# Results for crystals of space group R-3m: volumes per atom

For 9 crystals of space group R-3m, the volumes per atom were calculated with PBE+U in VASP 6.6.1 and are given below. The mean atomic mass is not a result of the calculations. It follows from the formula.

| crystal | volume per atom (Å³) | mean atomic mass (u) |
|---|---|---|
| Cs4MnPd3F12 | 18.57 | 57 |
| Cs4MnFe3F12 | 17.65 | 49 |
| K2Ni3SnF12 | 16.28 | 33 |
| SrV3NiO8 | 14.21 | 33 |
| Co3Cu4SbO8 | 12.17 | 43 |
| Mn3CrAg2O8 | 12.03 | 40 |
| CoAgO2 | 11.21 | 50 |
| EuMn6Fe6B6 | 10.79 | 46 |
| CrNi6O8 | 9.92 | 35 |

Sorting by volume per atom leaves the mean atomic mass without a recognizable pattern. Averaged over the 3 crystals that contain fluorine, the volume per atom is 17.50 Å³, against 11.72 Å³ for the rest.